**Point defects in crystals that contain sulfur: calculated defect formation energy, outward shift of the neighbours, maximum shift of a host atom and gap between filled and empty levels**

Using r2SCAN+rVV10 in the unnamed code, we computed the defect formation energy, outward shift of the neighbours, maximum shift of a host atom and gap between filled and empty levels of 17 point defects in crystals that contain sulfur. The table summarizes what came out.

```
crystal,crystal structure,defect,defect formation energy (eV),mean outward shift of neighbours (Å),max. shift of a host atom (Å),gap between filled and empty levels (eV)
CdSn5S6,Pm,"Sn vacancy (site 4 of 5), cell of 23 atoms",1.466,0.2,0.532,0.00
Ge3SnSe2S2,Pm,"Sn-on-Ge antisite (site 4 of 4), cell of 32 atoms",-0.436,0.1,0.119,1.05
ZrSnS4,P2/m,"Sn-on-S antisite (next to 2 Sn and 1 Zr), cell of 24 atoms",1.448,0.1,0.562,0.02
Ge2SnSb6Te9S3,Cm,"Te-on-Sb antisite (site 2 of 4), cell of 42 atoms",1.142,0.1,0.303,0.00
CrPS4,C2/m,"P-on-Cr antisite, cell of 36 atoms",3.178,0.1,0.116,1.02
PbSnS2,Amm2,"Sn-on-S antisite (5-fold site), cell of 24 atoms",2.876,0.0,0.172,0.00
Zr4Te3Se3S2,P3m1,"Zr vacancy (site 1 of 4), cell of 47 atoms",4.747,0.0,0.435,0.07
Ga8Se5S3,P3m1,"Ga vacancy (site 1 of 8), cell of 47 atoms",3.618,0.0,0.536,0.00
HfSn2SeS5,P3m1,"Hf-on-Sn antisite (next to 6 S), cell of 36 atoms",-3.274,0.0,0.013,0.56
PtSnS4,P2/m,"Sn vacancy, cell of 23 atoms",5.434,0.0,0.684,0.08
W4Se7S,Pm,"Se vacancy (site 5 of 7), cell of 23 atoms",3.401,-0.1,0.081,0.55
Cd2SeS,P-4m2,"S-on-Se antisite, cell of 32 atoms",-0.233,-0.1,0.086,1.23
Zn2SeS,P3m1,"S vacancy (site 1 of 2), cell of 31 atoms",4.282,-0.1,0.706,1.86
Rb4Ni3Pd3S8,C2,"Ni-on-Pd antisite (site 3 of 3), cell of 36 atoms",-0.090,-0.1,0.144,1.12
ZnCdSeS,Pmm2,"Zn-on-Cd antisite, +0.75% biaxial strain in the (100) plane, cell of 32 atoms",-0.217,-0.2,0.168,1.41
Zn4SeS3,P3m1,"S vacancy (site 2 of 3), cell of 31 atoms",4.288,-0.2,0.591,1.57
HfPtSn2S8,P3m1,"Sn vacancy (site 1 of 2), cell of 35 atoms",3.770,-0.2,1.941,0.15
```

The highest defect formation energy in the table belongs to the Sn vacancy in PtSnS4, and the lowest defect formation energy belongs to the Hf-on-Sn antisite in HfSn2SeS5. In most rows, a larger maximum shift of a host atom is paired with a higher defect formation energy. Treat this as a tendency, not a rule. The Te-on-Sb antisite in Ge2SnSb6Te9S3 and the Se vacancy in W4Se7S go against this tendency. The maximum shift of a host atom of the Te-on-Sb antisite in Ge2SnSb6Te9S3 (0.303 Å) is larger than that of the Se vacancy in W4Se7S (0.081 Å), yet its defect formation energy (1.142 eV) is lower than the defect formation energy of the Se vacancy in W4Se7S (3.401 eV).

All defects here are neutral. Their energies refer to atoms exchanged with the pure elements.